### A comparison of density of states near the Fermi level, density, volume per atom and formation energy for crystals that contain molybdenum

The 11 crystals that contain molybdenum in the table below are compared by their density of states near the Fermi level, density, volume per atom and formation energy, which were computed with VASP at the optB88-vdW level.

| crystal | structure | DOS within 0.2 eV of the Fermi level (states/eV per atom) | density (g/cm³) | volume per atom (Å³) | formation energy (eV/atom) |
|---|---|---|---|---|---|
| AlWMo | I4mm | 0.79 | 10.800 | 15.7 | −0.0747 |
| Ta3Mo5 | Im-3m | 0.52 | 12.838 | 16.5 | −0.1579 |
| WMo | CsCl type | 0.54 | 14.530 | 16.0 | −0.0139 |
| NbMo2 | I4/mmm | 0.51 | 9.537 | 16.5 | −0.1037 |
| W7Mo | C2/m | 0.51 | 17.935 | 16.0 | −0.0027 |
| MoP | WC type | 0.41 | 7.165 | 14.7 | −0.6321 |
| RuMo | Pmma | 1.27 | 11.036 | 14.8 | 0.0373 |
| VMoN | I4_1md | 0.49 | 7.904 | 11.3 | −0.7189 |
| NbMo | CsCl type | 0.60 | 9.340 | 16.8 | −0.1324 |
| V3Mo5 | Im-3m | 0.55 | 8.889 | 14.8 | −0.1159 |
| VMoN2 | P-6m2 | 0.50 | 7.687 | 9.4 | −0.9617 |

The formation energy and the density of states near the Fermi level appear to be linked, since a higher formation energy generally comes with a higher density of states near the Fermi level in this set. An example that breaks the trend is W7Mo, whose formation energy of −0.0027 eV/atom is higher than the −0.1324 eV/atom of NbMo, but whose density of states near the Fermi level of 0.51 states/eV per atom is lower than the 0.60 states/eV per atom of NbMo. At 1.27 states/eV per atom, the density of states near the Fermi level of RuMo is the highest in the table, whereas MoP has the lowest density of states near the Fermi level, with 0.41 states/eV per atom.